Here we look at 8 crystals that contain iodine. Their minimum direct gaps were calculated with MS2 in GPAW and are given in the table. We list the mean atomic mass for reference. It is worked out from the formula, not from the calculations.

```
crystal  structure  minimum direct gap (eV)  mean atomic mass (u)
TlI      CsCl type                      2.1                165.64
CsI      CsCl type                      4.7                129.91
CuAgI2       P-4m2                      1.3                106.30
RbI      rock salt                      4.5                106.18
CuI       wurtzite                      1.5                 95.22
KI       rock salt                      4.7                 83.00
LiI       wurtzite                      5.2                 66.92
CaMgAsI       Pmm2                      1.7                 66.55
```

LiI has the largest minimum direct gap here, 5.2 eV, while CuAgI2 has the smallest minimum direct gap, 1.3 eV. We see no clear link between the minimum direct gap and the mean atomic mass among these crystals.